**Distance to the site's neighbours and change in volume per atom across point defects in crystals that contain nitrogen, as calculated**

Each of the 13 point defects in crystals that contain nitrogen in this table has its distance to the site's neighbours and change in volume per atom from a MACE-MPA-0 calculation run in MACE 0.3.16.

| crystal | crystal structure | defect | mean distance to neighbours (Å) | change in volume (%) |
|---|---|---|---|---|
| Hf5Si3N | P6_3/mcm | Zr-doped, cell of 36 atoms | 2.763 | 0.2 |
| In4Sb3N | P-4m2 | 12.5% Cd | 2.473 | 0.0 |
| NbN | NiAs type | 5.56% F | 2.370 | 0.9 |
| Sc4InN5 | R-3m | 20% O | 2.334 | −0.1 |
| YSc4N5 | R-3m | 20% C | 2.331 | 3.0 |
| InAlN2 | R-3m | 25% Sn | 2.282 | 0.1 |
| MoN | P6_3/mmc | Zr-doped, cell of 72 atoms | 2.246 | 0.8 |
| HfMoN2 | P-6m2 | Cr-doped, cell of 36 atoms | 2.237 | 1.4 |
| ZrHfTi2N4 | Cmmm | V-doped, cell of 32 atoms | 2.149 | −1.8 |
| Ti3N2 | R-3c | 25% C | 2.120 | 1.6 |
| CrMoN2 | P3m1 | 6.25% C | 2.029 | −0.4 |
| B4PN3 | Cm | O-doped, cell of 32 atoms | 1.822 | 0.5 |
| Si3N4 | P6_3/m | 8.33% B | 1.612 | −2.5 |

Si3N4 with 8.33% B has the smallest change in volume per atom in the set, −2.5 %, while that of YSc4N5 with 20% C is the largest, at 3.0 %. In this table, change in volume per atom and distance to the site's neighbours show no clear relation.